**Crystals that contain platinum, calculated volume per atom, density and minimum optical phonon frequency**

We ran HSE06 calculations in the unnamed plane-wave code for 6 crystals that contain platinum. The table shows the resulting volume per atom, density and minimum optical phonon frequency.

| crystal | structure | volume per atom (Å³) | density (g/cm³) | min. optical phonon at Γ (cm⁻¹) |
|---|---|---|---|---|
| PtAs | NiAs type | 17.497 | 12.812 | 30.8 |
| BaPtSi3 | I4mm | 19.449 | 7.115 | 119.9 |
| PtRh3 | Cu3Au type | 13.892 | 15.056 | 163.1 |
| Pt3Rh | Cu3Au type | 14.722 | 19.405 | 131.8 |
| Au3Pt | Cu3Au type | 16.906 | 19.300 | 92.3 |
| Pd3Pt | Cu3Au type | 14.912 | 14.318 | 135.2 |

PtRh3 has the highest minimum optical phonon frequency here (163.1 cm⁻¹). PtAs has the lowest (30.8 cm⁻¹). The minimum optical phonon frequency and the volume per atom tend to move in opposite directions. An example against the trend: BaPtSi3 has a minimum optical phonon frequency of 119.9 cm⁻¹, PtAs one of 30.8 cm⁻¹. The volume per atom of BaPtSi3 is 19.449 Å³, which is larger than 17.497 Å³ for PtAs.